**Fluorine interstitials: defect formation energy and maximum shift of a host atom**

This entry covers 15 fluorine interstitials. Their defect formation energy and maximum shift of a host atom were calculated with SevenNet-0, using SevenNet.

| crystal | crystal structure | defect | defect formation energy (eV) | max. shift of a host atom (Å) |
|---|---|---|---|---|
| CeO2 | fluorite | F interstitial, cell of 25 atoms | -0.5 | 0.104 |
| ScAlN2 | R3m | F interstitial, cell of 29 atoms | -1.9 | 0.138 |
| MgZnO2 | P-6m2 | F interstitial, cell of 33 atoms | -1.1 | 0.163 |
| CdHgS2 | R3m | F interstitial, cell of 29 atoms | -1.8 | 0.184 |
| MgO | rock salt | F interstitial, cell of 33 atoms | 0.9 | 0.254 |
| AlGa5As6 | P3m1 | F interstitial, cell of 37 atoms | -2.1 | 0.263 |
| ZnGeO3 | R-3 | F interstitial, cell of 41 atoms | 1.2 | 0.266 |
| PbClF | Pmmn | F interstitial, −2% biaxial strain in the (100) plane, cell of 25 atoms | -0.6 | 0.395 |
| AlGaCu2S4 | P-3m1 | F interstitial, cell of 33 atoms | -2.5 | 0.531 |
| K3Ta2NbO9 | P4/mmm | F interstitial, cell of 31 atoms | 0.5 | 0.830 |
| Li6ZnCl8 | Fm-3m | F interstitial, cell of 31 atoms | -0.7 | 0.842 |
| LaAlO3 | I4/mcm | F interstitial, cell of 41 atoms | 1.1 | 1.308 |
| MgZn3O4 | Pm-3m | F interstitial, cell of 33 atoms | 0.8 | 1.453 |
| HfTiO4 | P-42_1m | F interstitial, cell of 25 atoms | -0.1 | 2.415 |
| CaH2 | Pnma | F interstitial, cell of 25 atoms | -3.8 | 2.585 |

- The defect formation energy is highest for the F interstitial in ZnGeO3, with 1.2 eV. It is lowest for the F interstitial in CaH2, with -3.8 eV.
- These data show no clear trend of defect formation energy with maximum shift of a host atom.
- The 8 crystals that contain oxygen have a mean defect formation energy of 0.3 eV. The others have a mean of -1.9 eV.

Each defect is neutral. The pure elements serve as the source and sink of atoms in the energies.